Below are 9 films that contain silicon. For each one, the table gives density of states near the Fermi level and surface energy. The values come from PBEsol calculations in GPAW.

```
crystal         crystal structure    film  DOS within 0.2 eV of the Fermi level (states/eV per atom)  surface energy (J/m²)
TiMoSi2(010)                P-6m2   8.8 Å                                                       0.83                   2.26
NbSi2(001)                 I4/mmm   4.1 Å                                                       0.77                   2.13
MoSiGe(100)                  I4mm   6.5 Å                                                       0.77                   2.58
ZrTiNiSi3(010)               Amm2   7.4 Å                                                       0.70                   1.79
WMoSi3Ge(110)                P4mm   6.8 Å                                                       0.67                   2.32
NbWSi2Ge2(100)               C2/m  12.2 Å                                                       0.57                   1.96
WMoSi4(110)                  C2/m  11.8 Å                                                       0.44                   2.47
W2MoSi6(100)                 C2/m  11.8 Å                                                       0.34                   2.76
PdPtSiGe(001)              P2_1/m  18.2 Å                                                       0.28                   1.24
```

Knowing the density of states near the Fermi level of a crystal here does not help to guess its surface energy. The density of states near the Fermi level ranges from 0.28 states/eV per atom for PdPtSiGe(001) to 0.83 states/eV per atom for TiMoSi2(010).